For 14 crystals of space group Cm, the table shows band gaps. These are results of WC calculations run in SIESTA 5.4.2. Crystal structures were relaxed with r2SCAN before these calculations. Unlike the other columns, mean atomic mass follows from the formula alone.

| crystal | band gap (eV) | mean atomic mass (u) |
|---|---|---|
| SiPb6C5 | 0.00 | 111 |
| In3SbAsP | 0.00 | 95 |
| TaNb3As4 | 0.00 | 95 |
| TaNbAsN | 0.00 | 91 |
| Al2InB3Sb6 | 0.00 | 78 |
| TaNb3P4 | 0.00 | 73 |
| TaNb3N4 | 0.37 | 64 |
| Al2InB3As6 | 0.31 | 54 |
| Y2AlIn3N6 | 0.47 | 53 |
| YGa3N4 | 1.32 | 44 |
| HfGa4Si2GeO14 | 2.75 | 37 |
| Y2Sc3AlN6 | 0.24 | 35 |
| Si7Ge | 0.30 | 34 |
| Li4Co3OF8 | 0.19 | 23 |

Among the crystals, the 3 that contain silicon average 1.02 eV in band gap. The others average 0.26 eV. A larger band gap tends to go with a lower mean atomic mass, though not in every case. Not every pair follows the tendency. Y2AlIn3N6 has a larger band gap than Li4Co3OF8 (0.47 eV and 0.19 eV), but its mean atomic mass is higher (53 u and 23 u).

With WC, calculated band gaps tend to come out smaller than the measured values. These calculations say nothing about whether each crystal can be made. Some have only ever existed on paper.